Calculations with PET-MAD-S 1.6 in UPET supply the transverse speed of sound, lattice parameter c and bulk modulus of 9 crystals of space group P-31m, which the following table sets side by side.

| crystal | transverse speed of sound (km/s) | c (Å) | bulk modulus (GPa) |
|---|---|---|---|
| Zr10ZnCdPb6 | 2.4 | 5.99 | 91 |
| Zr10AlGaPb6 | 2.5 | 5.96 | 91 |
| Nb2PbO6 | 2.6 | 5.32 | 100 |
| Ta2N | 2.7 | 4.93 | 240 |
| Zr10AlGaSb6 | 2.8 | 5.87 | 102 |
| Ta2C | 3.0 | 4.90 | 262 |
| Zr10AlGaSi6 | 3.6 | 5.67 | 120 |
| NbMoN2 | 4.6 | 5.76 | 295 |
| Nb5MoN6 | 5.0 | 5.82 | 289 |

Where the transverse speed of sound is higher, the bulk modulus tends to be higher too. With a transverse speed of sound of 2.8 km/s, Zr10AlGaSb6 outranks Ta2N at 2.7 km/s. Its bulk modulus, however, comes out lower: 102 GPa for Zr10AlGaSb6 against 240 GPa for Ta2N. The transverse speed of sound ranges from 2.4 km/s for Zr10ZnCdPb6 up to 5.0 km/s for Nb5MoN6.